**Films with (10-10) faces that contain nitrogen: surface energy and density of states near the Fermi level from calculations**

For 9 films with (10-10) faces that contain nitrogen we calculated the surface energy and density of states near the Fermi level with PBEsol in Quantum ESPRESSO 7.5, and the table collects the results.

```
crystal	crystal structure	film	surface energy (J/m²)	DOS within 0.2 eV of the Fermi level (states/eV per atom)
Nb6C5N(10-10)	P-31m	9.2 Å	3.701	0.594
Ti2CN(10-10)	R-3m	3.5 Å	3.010	0.373
ZrHfN2(10-10)	R-3m	5.5 Å	2.867	0.441
HfN(10-10)	NiAs type	8.1 Å	2.398	0.346
ZrV2N3(10-10)	P-3m1	5.2 Å	2.271	0.489
TiWN2(10-10)	P-3m1	9.8 Å	1.561	0.360
MoN(10-10)	NiAs type	5.0 Å	1.082	0.564
HfWN2(10-10)	P-3m1	5.0 Å	0.930	0.484
Ti2NCl(10-10)	P-3m1	7.9 Å	0.900	0.576
```

The density of states near the Fermi level is highest for Nb6C5N(10-10) (0.594 states/eV per atom) and lowest for HfN(10-10) (0.346 states/eV per atom). In this table there is no clear connection between the surface energy and the density of states near the Fermi level.